The table below lists the Debye temperature and volume per atom of 7 crystals that contain oxygen, all calculated with MACE-MPA-0 in MACE 0.3.16.

| crystal | structure | elastic Debye temperature (K) | volume per atom (Å³) |
|---|---|---|---|
| MgBe3O4 | Amm2 | 801 | 8.590 |
| SrZrO3 | Pnma | 537 | 14.364 |
| TaNbP2O10 | P4mm | 507 | 12.505 |
| BaTaAlPbO6 | F-43m | 457 | 12.806 |
| LuScTa2O8 | P2 | 409 | 12.326 |
| Al2In2CdHgO8 | Pm | 335 | 12.821 |
| HgPt3O6 | Cmmm | 327 | 12.433 |

Comparing Debye temperature with volume per atom across the table reveals no clear pattern.